For 8 crystals of space group Cmmm that contain fluorine, the minimum optical phonon frequency, lattice parameter b, maximum zone-centre phonon frequency without LO shift and lattice parameter a were calculated with MACE-MPA-0 in MACE 0.3.16. The values are given below.

| crystal | min. optical phonon at Γ (cm⁻¹) | b (Å) | max. phonon at Γ, no LO shift (cm⁻¹) | a (Å) |
|---|---|---|---|---|
| MgNiF4 | 83 | 6.646 | 501.20 | 6.65 |
| Mg3CoF8 | 97 | 6.659 | 486.38 | 6.66 |
| Mg3FeF8 | 95 | 6.694 | 475.51 | 6.68 |
| CoNiF4 | 66 | 6.715 | 447.19 | 6.73 |
| MgCrF4 | -196 | 6.819 | 472.99 | 6.68 |
| MgPdF4 | 64 | 6.897 | 482.82 | 6.94 |
| VBiN2F2 | -150 | 7.530 | 732.88 | 6.71 |
| CrCoCl2F2 | 107 | 8.310 | 361.01 | 6.82 |

A tendency is seen for the lattice parameter a to be larger in crystals whose lattice parameter b is larger. Against the tendency, the lattice parameter a of MgCrF4 is smaller than that of CoNiF4 (6.68 Å against 6.73 Å), although MgCrF4 has the larger lattice parameter b (6.819 Å against 6.715 Å). The lattice parameter b of CrCoCl2F2, 8.310 Å, is the largest lattice parameter b in the table. At the other end stands MgNiF4 with 6.646 Å. In the phonon table, imaginary frequencies are listed as negative values. A negative frequency indicates that the structure is not stable in the form computed.